## Computed outward shift of the neighbours, maximum shift of a host atom and defect formation energy for a set of sulfur vacancies in crystals that contain sulfur

We calculated the outward shift of the neighbours, maximum shift of a host atom and defect formation energy of 11 sulfur vacancies in crystals that contain sulfur with PET-OMat-S+D3(BJ), using UPET 0.3.1, and the results are collected in the following table.

\begin{tabular}{lrrrrr}
\hline
crystal & crystal structure & defect & mean outward shift of neighbours (Å) & max. shift of a host atom (Å) & defect formation energy (eV) \\
\hline
Zr2HfSe3S3 & P3m1 & S vacancy (site 1 of 3), cell of 35 atoms & 0.06 & 0.064 & 4.091 \\
ZrHf3SeS7 & Cm & S vacancy (site 7 of 7), cell of 23 atoms & 0.06 & 0.077 & 4.000 \\
ZrHf2Se5S & P3m1 & S vacancy, cell of 35 atoms & 0.08 & 0.078 & 3.903 \\
Hf3SeS5 & P31m & S vacancy (site 1 of 2), cell of 26 atoms & 0.25 & 0.249 & 3.657 \\
ZrHfS4 & P-3m1 & S vacancy (site 3 of 4), cell of 35 atoms & 0.28 & 0.302 & 3.309 \\
Hf3TiS8 & P2/m & S vacancy (site 1 of 3), cell of 23 atoms & 0.32 & 0.363 & 3.015 \\
ZrS2 & CdI2 type & S vacancy, −4.5\% biaxial strain in the (0001) plane, cell of 26 atoms & 0.22 & 0.232 & 2.921 \\
KAuS & Cmcm & S vacancy, cell of 23 atoms & -0.17 & 0.340 & 2.531 \\
Ga2TeS2 & I4\_1md & S vacancy, cell of 29 atoms & 0.02 & 0.971 & 2.283 \\
Sn3Se4S2 & P3m1 & S vacancy (site 1 of 2), cell of 35 atoms & 0.03 & 0.701 & 1.628 \\
Sb2S3 & R-3m & S vacancy (3-fold site), −0.5\% biaxial strain in the (0001) plane, cell of 34 atoms & -0.12 & 0.131 & 1.026 \\
\hline
\end{tabular}

The defect formation energy ranges from 1.026 eV for the S vacancy in Sb2S3 to 4.091 eV for the S vacancy in Zr2HfSe3S3. In general, a larger maximum shift of a host atom is accompanied by a lower defect formation energy. Not all crystals follow this pattern. The maximum shift of a host atom is larger for the S vacancy in Hf3TiS8 (0.363 Å) than for the S vacancy in Sb2S3 (0.131 Å), whereas the defect formation energy of the S vacancy in Hf3TiS8 (3.015 eV) is higher than that of the S vacancy in Sb2S3 (1.026 eV). The mean defect formation energy is 3.663 eV for the 6 crystals that contain hafnium and 2.078 eV for the rest of the set. Only neutral defects are treated, and their energies are referenced to the pure elements, with which atoms are exchanged.